Computed maximum atomic spin moment and Fermi velocity across a set of crystals that contain iron

Listed here are 16 crystals that contain iron together with their maximum atomic spin moment and Fermi velocity, which were obtained from PBEsol calculations in FLEUR MaX-R8.1. Mean atomic masses were obtained from the formulas and are not outputs of the calculations.

<table>
<tr><th>crystal</th><th>structure</th><th>mean atomic mass (u)</th><th>max. spin moment of an atom (μB)</th><th>mean Fermi velocity (×10⁵ m/s)</th></tr>
<tr><td>MnFe2Ge</td><td>Heusler</td><td>60</td><td>2.459</td><td>1.36</td></tr>
<tr><td>FePdPt2</td><td>I4/mmm</td><td>138</td><td>3.152</td><td>3.27</td></tr>
<tr><td>FeRh2Sn</td><td>Heusler</td><td>95</td><td>3.077</td><td>1.87</td></tr>
<tr><td>Mn3Fe</td><td>Cu3Au type</td><td>55</td><td>0.000</td><td>3.08</td></tr>
<tr><td>Fe3Sn</td><td>Fm-3m</td><td>72</td><td>2.582</td><td>3.34</td></tr>
<tr><td>FeRu</td><td>CsCl type</td><td>78</td><td>2.404</td><td>4.06</td></tr>
<tr><td>Fe3Rh</td><td>Fm-3m</td><td>68</td><td>2.819</td><td>2.84</td></tr>
<tr><td>MnFeCoSn</td><td>F-43m</td><td>72</td><td>2.784</td><td>1.60</td></tr>
<tr><td>AlFeCo2</td><td>Heusler</td><td>50</td><td>2.712</td><td>5.99</td></tr>
<tr><td>CdFeNiPb</td><td>P4mm</td><td>109</td><td>2.606</td><td>2.74</td></tr>
<tr><td>ZnFeNi2</td><td>Pmmm</td><td>60</td><td>2.645</td><td>3.75</td></tr>
<tr><td>MnFeCoNi</td><td>P2/m</td><td>57</td><td>1.877</td><td>2.37</td></tr>
<tr><td>Fe2Pd</td><td>P-3m1</td><td>73</td><td>2.773</td><td>2.70</td></tr>
<tr><td>FeRh</td><td>CsCl type</td><td>79</td><td>3.174</td><td>3.10</td></tr>
<tr><td>FeCoNiPt</td><td>P2/m</td><td>92</td><td>2.877</td><td>3.31</td></tr>
<tr><td>MnFe2Si</td><td>Heusler</td><td>49</td><td>2.363</td><td>1.31</td></tr>
</table>

Among these crystals, FeRh has the largest maximum atomic spin moment, 3.174 μB, and Mn3Fe the smallest maximum atomic spin moment, 0.000 μB. Moving to entries with a larger maximum atomic spin moment, one usually finds that the mean atomic mass is higher as well. One deviation concerns Fe3Rh and CdFeNiPb, where the maximum atomic spin moment is larger for Fe3Rh (2.819 μB, compared with 2.606 μB for CdFeNiPb) but the mean atomic mass of Fe3Rh (68 u) is lower than that of CdFeNiPb (109 u). The crystals Fe3Sn and CdFeNiPb have almost the same maximum atomic spin moment, 2.582 μB and 2.606 μB, but clearly different values of mean atomic mass, 72 u and 109 u.